**Calculated band gap, volume per atom and formation energy of crystals of space group P3m1 that contain sulfur**

The table lists the band gap, volume per atom and formation energy of 9 crystals of space group P3m1 that contain sulfur, calculated with PBE in VASP 6.6.1.

\begin{tabular}{lrrr}
\hline
crystal & band gap (eV) & volume per atom (Å³) & formation energy (eV/atom) \\
\hline
Cu3Se2S & 0.00 & 19.222 & -0.155 \\
ZnS & 2.02 & 20.192 & -0.804 \\
Pd2Pt2Te2SeS & 0.00 & 20.197 & -0.191 \\
InAgSO & 0.00 & 20.257 & -0.509 \\
Cu6Te2SeS3 & 0.00 & 20.540 & -0.102 \\
Be2Cd2TeS3 & 0.00 & 22.072 & -0.525 \\
Mg2ZnS3 & 2.53 & 22.081 & -1.203 \\
Mg2Cd2TeS3 & 0.35 & 26.781 & -0.928 \\
Hg2TeS & 0.00 & 31.889 & -0.099 \\
\hline
\end{tabular}

The band gap mostly falls as the formation energy rises: a higher formation energy tends to come with a smaller band gap. The trend fails for ZnS against Mg2Cd2TeS3. With the higher formation energy (-0.804 eV/atom against -0.928 eV/atom), ZnS has the larger band gap (2.02 eV against 0.35 eV). As usual for PBE, band gaps are likely smaller than measured values.